# Minimum direct gap, surface energy and electron affinity for a set of films that contain calcium

Listed below are 12 films that contain calcium. For each, the minimum direct gap, surface energy and electron affinity were obtained by calculation with r2SCAN in VASP.

| crystal | crystal structure | film | minimum direct gap (eV) | surface energy (J/m²) | electron affinity (eV) |
|---|---|---|---|---|---|
| CaZn2Sb2(10-11) | P-3m1 | 6.8 Å | 1.09 | 0.35 | 3.5 |
| CaGaGeH(11-20) | P3m1 | 4.2 Å | 1.29 | 0.84 | 3.4 |
| CaAgAs(11-20) | P6_3/mmc | 4.4 Å | 0.73 | 0.85 | 3.4 |
| Ca2Ge(010) | Pnma | 7.2 Å | 0.26 | 0.86 | 3.0 |
| Ca3H2I4(100) | I4/mmm | 8.9 Å | 3.75 | 0.15 | 2.9 |
| Ca4Bi2O(100) | I4/mmm | 9.4 Å | 0.43 | 0.89 | 2.7 |
| Ca2TeSe(11-20) | R3m | 4.7 Å | 3.05 | 0.40 | 2.6 |
| CaBe2As2(11-20) | P-3m1 | 3.9 Å | 2.58 | 0.63 | 2.3 |
| CaSe(001) | rock salt | 8.8 Å | 2.74 | 0.45 | 2.2 |
| SrCaOsH6(110) | F-43m | 7.8 Å | 2.09 | 0.83 | 2.0 |
| CaF2(010) | Pmc2_1 | 16.7 Å | 6.47 | 0.79 | 1.8 |
| CaSO4(100) | Cmcm | 10.5 Å | 6.54 | 0.35 | 1.3 |

A larger electron affinity goes, as a rule, with a smaller minimum direct gap. Of Ca3H2I4(100) and SrCaOsH6(110), it is Ca3H2I4(100) that has the larger electron affinity (2.9 eV, against 2.0 eV for SrCaOsH6(110)). Its minimum direct gap, however, is larger: 3.75 eV against 2.09 eV. The electron affinity ranges from 1.3 eV for CaSO4(100) to 3.5 eV for CaZn2Sb2(10-11).